Debye temperature and maximum zone-centre phonon frequency without LO shift of crystals of four elements

The table lists Debye temperature and maximum zone-centre phonon frequency without LO shift for 9 crystals of four elements. All values were calculated with SevenNet-0 in SevenNet 0.13.0.

```
crystal	structure	elastic Debye temperature (K)	max. phonon at Γ, no LO shift (cm⁻¹)
Ti2ZnNiO6	R3	496.13	647.32
GaIn5As2N4	P31m	245.59	439.24
Fe2CoNi2Pt3	Pmm2	269.70	198.41
Sc3Al2InN6	P3m1	515.82	726.36
BaSrRu2O6	P4/mmm	395.97	548.22
PtPb3Te2Se2	Pm	127.06	209.88
Sr2ZrPbO6	P4mm	324.56	702.17
ScAlGa2O6	R3	621.07	659.11
HfTiCN	P4/mmm	582.06	601.95
```

The trend is positive. A higher maximum zone-centre phonon frequency without LO shift usually comes with a higher Debye temperature. Compare Sr2ZrPbO6 with HfTiCN. The maximum zone-centre phonon frequency without LO shift of Sr2ZrPbO6 is higher, at 702.17 cm⁻¹ against 601.95 cm⁻¹. The Debye temperature of Sr2ZrPbO6 is lower, at 324.56 K against 582.06 K. This breaks the trend. One more case is Sc3Al2InN6 against ScAlGa2O6. For maximum zone-centre phonon frequency without LO shift, Sc3Al2InN6 has 726.36 cm⁻¹ and ScAlGa2O6 has 659.11 cm⁻¹. For Debye temperature, Sc3Al2InN6 has 515.82 K and ScAlGa2O6 has 621.07 K. Sc3Al2InN6 thus combines the higher maximum zone-centre phonon frequency without LO shift with the lower Debye temperature. Split the table by whether the crystals contain oxygen. The 4 that do average 639.21 cm⁻¹ in maximum zone-centre phonon frequency without LO shift. The rest average 435.17 cm⁻¹. The results do not establish that every crystal can be made. Some exist only on paper.